**Crystals of space group R-3c: calculated band gap and mean nearest-neighbour distance**

Listed here are 8 crystals of space group R-3c together with their band gap and mean nearest-neighbour distance, as calculated in Quantum ESPRESSO at the PBEsol level.

```
crystal	band gap (eV)	mean nearest-neighbour distance (Å)
BaCO3	4.286	1.5718
GaBO3	4.170	1.5041
Ba4ZrO6	3.165	2.3576
AlGaO3	3.051	1.8415
CdTiO3	2.108	2.0090
Al5Co	0.000	2.6748
Li2I3	0.000	2.8246
Sr3LiIrO6	0.000	2.1304
```

There is a broad tendency for the band gap to fall as the mean nearest-neighbour distance rises, with some exceptions. The tendency does not hold for Ba4ZrO6 and CdTiO3. Although Ba4ZrO6 has a larger mean nearest-neighbour distance (2.3576 Å, against 2.0090 Å for CdTiO3), its band gap of 3.165 eV is larger than the 2.108 eV of CdTiO3.